**Survey of net spin moment per atom, volume per atom and density in crystals of three elements**

The table below lists the net spin moment per atom, volume per atom and density of 10 crystals of three elements, all calculated with PBE in the unnamed code.

```
crystal   structure  net moment per atom (μB)  volume per atom (Å³)  density (g/cm³)
Na6MnCl8      Fm-3m                     0.333                24.268             2.17
TmCuAs2      P4/nmm                     0.373                18.824             8.43
CoSb2O4    P4_2/mbc                     0.429                15.846             5.49
MnZnPd4      P2_1/m                     0.767                14.967            10.10
Fe3NiPt2       C2/m                     1.620                13.252            12.87
MnFePd         I4mm                     0.000                13.084             9.19
Co4GeSn       P-6m2                     0.390                12.802             9.23
Cr2Fe2Ni       Fmm2                     0.905                11.360             8.02
HfVN2          Ama2                     0.093                10.316            10.36
Fe5Ni3B4         Pm                     0.876                 8.970             7.69
```

We see no clear connection between the net spin moment per atom and the volume per atom across these crystals. Of all the crystals, 3 contain nickel. Their mean net spin moment per atom is 1.134 μB, against 0.341 μB for the remaining ones. At the top of the range, the net spin moment per atom of Fe3NiPt2 is largest, at 1.620 μB. At the bottom sits MnFePd, with 0.000 μB.